**Computed substitution energy and maximum gap near the Fermi level for tantalum-doped crystals**

Below are the calculated substitution energy and maximum gap near the Fermi level of 12 tantalum-doped crystals. All values come from PBEsol calculations in VASP.

```
crystal,crystal structure,defect,substitution energy (eV),max. gap near the Fermi level (eV)
YNbO4,C2/c,"Ta-doped, cell of 24 atoms",-0.4,3.584
ZrPtGe,half-Heusler,"Ta-doped, cell of 24 atoms",2.3,1.303
BaSrHfTiO6,I-4,"Ta-doped, cell of 40 atoms",0.9,2.678
Sr3V2O8,R-3m,"Ta-doped, cell of 26 atoms",-0.2,3.648
Y2O3,C2/m,"Ta-doped, cell of 45 atoms",5.0,3.513
MgSnO3,R-3,"Ta-doped, cell of 40 atoms",-2.5,2.731
ZrHfO4,Pban,"Ta-doped, cell of 24 atoms",3.3,3.575
ZnO,wurtzite,"Ta-doped, cell of 36 atoms",0.9,0.607
TiPtSn,half-Heusler,"Ta-doped, cell of 24 atoms",1.6,0.857
SrTiO3,cubic perovskite,"Ta-doped, cell of 35 atoms",0.6,2.044
HfTiO4,C2/m,"Ta-doped, cell of 36 atoms",2.2,2.744
Sr2ZrTiO6,I4/m,"Ta-doped, cell of 40 atoms",1.5,2.698
```

Ta-doped Y2O3 shows the highest substitution energy in the table, 5.0 eV, while Ta-doped MgSnO3 shows the lowest, -2.5 eV. In this table, the substitution energy and the maximum gap near the Fermi level show no clear relation.

Energies of the neutral defects are referenced to the pure elements, with which atoms are exchanged.